This brief covers 14 crystals that contain magnesium. Their minimum direct gap, volume per atom and effective electron mass, as listed in the table, were calculated with PBEsol in VASP.

<table>
<tr><th>crystal</th><th>minimum direct gap (eV)</th><th>volume per atom (Å³)</th><th>electron mass (mₑ)</th></tr>
<tr><td>Mg5Cd2O7 (R-3m)</td><td>2.16</td><td>10.39</td><td>0.31</td></tr>
<tr><td>Mg3HfSn2O9 (P4/mmm)</td><td>1.13</td><td>12.85</td><td>0.24</td></tr>
<tr><td>Mg2AlGa3O8 (R-3m)</td><td>3.48</td><td>10.22</td><td>0.30</td></tr>
<tr><td>Mg2CdTe2Se (P3m1)</td><td>1.09</td><td>31.16</td><td>0.13</td></tr>
<tr><td>Mg2Zn3S5 (R3m)</td><td>2.29</td><td>20.50</td><td>0.20</td></tr>
<tr><td>Mg3Cd3Se2S4 (Cm)</td><td>0.57</td><td>19.56</td><td>0.26</td></tr>
<tr><td>CsMgBr3 (P6_3/mmc)</td><td>4.09</td><td>31.93</td><td>0.29</td></tr>
<tr><td>Mg6Cd2Se3S5 (P3m1)</td><td>1.34</td><td>24.36</td><td>0.21</td></tr>
<tr><td>MgSiAs2O8 (Amm2)</td><td>2.16</td><td>11.35</td><td>0.39</td></tr>
<tr><td>Mg3CdO4 (P-4m2)</td><td>1.70</td><td>12.91</td><td>0.30</td></tr>
<tr><td>MgZnSnSe4 (I-4)</td><td>1.19</td><td>26.45</td><td>0.16</td></tr>
<tr><td>MgGa2GeN4 (Pmm2)</td><td>0.99</td><td>11.63</td><td>0.18</td></tr>
<tr><td>MgZn3Cd3Se7 (R3m)</td><td>0.77</td><td>25.36</td><td>0.08</td></tr>
<tr><td>RbMgBi (P4/nmm)</td><td>0.42</td><td>35.08</td><td>0.06</td></tr>
</table>

Of all entries, the effective electron mass is largest for MgSiAs2O8, at 0.39 mₑ, and smallest for RbMgBi, at 0.06 mₑ. A larger effective electron mass is, for the most part, accompanied by a smaller volume per atom. CsMgBr3 and MgGa2GeN4 run against this tendency. The effective electron mass of CsMgBr3 is larger (0.29 mₑ against 0.18 mₑ), yet its volume per atom is larger (31.93 Å³ against 11.63 Å³). Averaged over the 5 crystals that contain oxygen, the effective electron mass is 0.31 mₑ. For the remaining crystals the mean is 0.17 mₑ.